Results for crystals that contain silicon: formation energy and volume per atom

The following values of formation energy and volume per atom were obtained from PBEsol calculations in VASP for 16 crystals that contain silicon. The mean atomic mass is not a result of the calculations, but follows directly from the formula.

| crystal | structure | formation energy (eV/atom) | mean atomic mass (u) | volume per atom (Å³) |
|---|---|---|---|---|
| Si4Sn5C7 | P3m1 | 0.8372 | 49 | 14.65 |
| Si7C9 | P3m1 | 0.4561 | 19 | 9.96 |
| Si9Pb | C2 | 0.2797 | 46 | 16.57 |
| Si2Ge3Sn3 | Pmm2 | 0.1006 | 79 | 26.26 |
| Ni2OsSi | Heusler | 0.0614 | 84 | 11.69 |
| PtSi5SnC5 | P3m1 | 0.0083 | 43 | 12.30 |
| TaVSiC | R3m | -0.4557 | 68 | 12.62 |
| TaSi | Pnma | -0.4668 | 105 | 15.06 |
| NiPdIr2SiGe3 | Pm | -0.4759 | 99 | 14.69 |
| Ni2Pt2SiGe3 | Pm | -0.4957 | 94 | 14.39 |
| Ni5Pt3Si5Ge3 | Pm | -0.5473 | 77 | 13.53 |
| FeCoSi2 | P2_1 | -0.6815 | 43 | 10.69 |
| Ti4Co7Si3Ge3 | R3m | -0.7131 | 53 | 12.33 |
| SiC2O6 | C222 | -1.4568 | 16 | 9.86 |
| Li2MnSiO4 | I-42m | -2.2962 | 20 | 10.35 |
| LuAlSi2O7 | C2/c | -3.0507 | 34 | 11.29 |

The volume per atom ranges from 9.86 Å³ for SiC2O6 to 26.26 Å³ for Si2Ge3Sn3. The table shows a tendency for the mean atomic mass to be higher in crystals whose volume per atom is larger. The tendency does not hold for every pair. For Si9Pb, the volume per atom is larger than for Ni2OsSi (16.57 Å³ and 11.69 Å³), but the mean atomic mass is lower (46 u and 84 u).